Crystals that contain cadmium: calculated density of states near the Fermi level and formation energy

I calculated the density of states near the Fermi level and formation energy of 15 crystals that contain cadmium with PBE in Quantum ESPRESSO 7.5 and list the results in the table below. The column of mean atomic masses reflects only the composition given by each formula, not the calculations.

| crystal | DOS within 0.2 eV of the Fermi level (states/eV per atom) | formation energy (eV/atom) | mean atomic mass (u) |
|---|---|---|---|
| Cd2AgAuSb2 (R3m) | 0.303 | −0.054 | 129 |
| CdSb4 (P2_1/c) | 0.087 | 0.045 | 120 |
| Cd5Te4S (I4/mmm) | 0.340 | −0.297 | 110 |
| CdIBr (P4/nmm) | 0.134 | −0.482 | 106 |
| Cd3Hg3P4 (P-42m) | 0.290 | 0.303 | 106 |
| Cd3TeSe2 (Immm) | 0.228 | −0.396 | 104 |
| InCd2N (Cmcm) | 0.269 | 0.439 | 88 |
| Cd6SiGeO2 (Imm2) | 0.193 | −0.125 | 81 |
| Cd2Ni3Pd3N2 (P4mm) | 0.611 | 0.036 | 75 |
| TaCdO3 (cubic perovskite) | 0.394 | −1.974 | 68 |
| Cd3Cu3P4 (P-42m) | 0.466 | 0.160 | 65 |
| Cd2Co3Ni3C2 (Pmmm) | 0.665 | 0.059 | 60 |
| CdNiPCl (I-4m2) | 0.651 | −0.031 | 59 |
| CdCu2O3 (P3m1) | 0.813 | −0.526 | 48 |
| CdCoO3 (R-3) | 0.486 | −0.936 | 44 |

I observe a tendency for the density of states near the Fermi level to decrease as the mean atomic mass increases, with some exceptions. Compare Cd5Te4S and Cd6SiGeO2. The mean atomic mass of Cd5Te4S is higher (110 u against 81 u), but its density of states near the Fermi level is higher (0.340 states/eV per atom against 0.193 states/eV per atom), contrary to the tendency.